This table contains calculated mean nearest-neighbour distance, formation energy and band gap for 8 crystals of space group Pc that contain oxygen. Method: PBEsol. Code: VASP 6.6.1. Mean atomic mass: computed from the formula, independent of the calculations.

\begin{tabular}{lrrrr}
\hline
crystal & mean nearest-neighbour distance (Å) & formation energy (eV/atom) & mean atomic mass (u) & band gap (eV) \\
\hline
HfNbO4 & 2.05 & -3.092 & 55.90 & 0.000 \\
TiNbO4 & 1.99 & -2.903 & 34.13 & 0.000 \\
WMoO4 & 1.97 & -2.061 & 57.30 & 0.000 \\
NbVO4 & 1.93 & -2.607 & 34.64 & 0.000 \\
AlGaAg2O4 & 1.92 & -1.559 & 47.06 & 0.457 \\
HfGeO4 & 1.87 & -2.700 & 52.52 & 3.642 \\
ZnAg2SiO4 & 1.84 & -1.452 & 46.65 & 0.551 \\
KH2BrCl2O & 1.77 & -1.116 & 29.70 & 2.519 \\
\hline
\end{tabular}

A larger mean nearest-neighbour distance mostly goes with a smaller band gap in these crystals. A deviation: HfGeO4 has mean nearest-neighbour distance 1.87 Å and band gap 3.642 eV, while ZnAg2SiO4 has mean nearest-neighbour distance 1.84 Å and band gap 0.551 eV. Although the mean nearest-neighbour distance of HfGeO4 is larger, its band gap is larger. The mean nearest-neighbour distance is largest for HfNbO4 and smallest for KH2BrCl2O, at 2.05 Å and 1.77 Å respectively.